We calculated the degree of spin polarisation near the Fermi level and density of states near the Fermi level of 7 crystals of space group P4/mmm with LDA+U in GPAW and give the results in the table. Before these calculations, the structures had been relaxed with PBEsol. The mean atomic mass needs no calculation of the crystal. It is fixed by the chemical formula.

| crystal | degree of spin polarisation (%) | DOS within 0.2 eV of the Fermi level (states/eV per atom) | mean atomic mass (u) |
|---|---|---|---|
| CoRuBi2O6 | 45.22 | 0.6 | 67.40 |
| La2TiNiO6 | 39.93 | 0.0 | 48.04 |
| Sr2MnFeO6 | 9.76 | 0.2 | 38.20 |
| La2AlFeO6 | 6.01 | 0.0 | 45.66 |
| FeRuBi2O6 | 5.47 | 0.4 | 67.09 |
| La2NiBiO6 | 4.19 | 0.1 | 64.15 |
| VTeF2 | 1.91 | 0.3 | 54.13 |

No crystal here has a degree of spin polarisation near the Fermi level above that of CoRuBi2O6, which is 45.22 %, and none has one below that of VTeF2, which is 1.91 %. In this table the degree of spin polarisation near the Fermi level and the density of states near the Fermi level show no clear relation. Averaged over the 3 crystals that contain iron, the degree of spin polarisation near the Fermi level is 7.08 %. Over the rest it is 22.81 %.